## Crystals of four elements and their calculated volume per atom and formation energy

Listed below are the calculated volume per atom and formation energy of 14 crystals of four elements. The calculations were done with PBE in VASP 6.6.1.

```
crystal     structure  volume per atom (Å³)  formation energy (eV/atom)
Sc4ZrHfO10       Amm2                  13.7                     -3.5487
Sc2MnFeO6          R3                  10.9                     -2.4819
CsLi6BiO6        R-3m                  11.6                     -1.6885
Ca4CSI2          C2/m                  27.0                     -1.1845
Al4NiRhIr2       P4mm                  13.3                     -0.9018
Al6SbAs3P2         Cm                  23.6                     -0.4611
NaHg2SI        P4/mmm                  31.8                     -0.4389
ZnSn5Se5S          Pm                  29.4                     -0.4282
Al3Ga3SbP5       P3m1                  22.3                     -0.3967
AlGa5SbP5          Cm                  22.2                     -0.3666
SiGeTeS3           P1                  27.6                     -0.3475
AlGa2BiAs2      I-4m2                  26.6                     -0.2159
HfNbW2Si4        Pmm2                  16.0                     -0.2104
Mn6AlGaC2      P4/mmm                  11.0                     -0.2018
```

No clear trend links the formation energy to the volume per atom in this table. The mean volume per atom is 28.9 Å³ for the 4 crystals that contain sulfur and 17.1 Å³ for all other entries. Among the crystals in the table, NaHg2SI has the largest volume per atom (31.8 Å³) and Sc2MnFeO6 has the smallest volume per atom (10.9 Å³).